# Band gap, lattice parameter a and lattice parameter b of crystals of space group Pm that contain nitrogen from calculation

The table below lists the band gap, lattice parameter a and lattice parameter b of 9 crystals of space group Pm that contain nitrogen, calculated at the rSCAN level with VASP.

| crystal | band gap (eV) | a (Å) | b (Å) |
|---|---|---|---|
| ScAlIn2N4 | 1.6 | 5.47 | 3.4105 |
| Ga3In2Sb3N8 | 0.2 | 6.92 | 3.3232 |
| ScGaIn2N4 | 1.4 | 5.49 | 3.4392 |
| ScAlGaInN4 | 2.2 | 5.42 | 3.3234 |
| AlGaIn2N4 | 1.1 | 5.47 | 3.3330 |
| YGaIn2N4 | 1.0 | 5.52 | 3.5139 |
| Al2GaInN4 | 2.2 | 5.21 | 3.2144 |
| ScAlGa2N4 | 3.2 | 5.20 | 3.2392 |
| Al3Ga3In2N8 | 1.5 | 5.60 | 3.2332 |

The band gap tends to decrease as the lattice parameter a increases, so that crystals whose lattice parameter a is larger mostly show a smaller band gap. For Al3Ga3In2N8 and AlGaIn2N4 the tendency does not hold. With 5.60 Å, the lattice parameter a of Al3Ga3In2N8 is larger than the 5.47 Å of AlGaIn2N4, yet its band gap, 1.5 eV, is larger than 1.1 eV. The lattice parameter a is largest for Ga3In2Sb3N8 (6.92 Å) and smallest for ScAlGa2N4 (5.20 Å).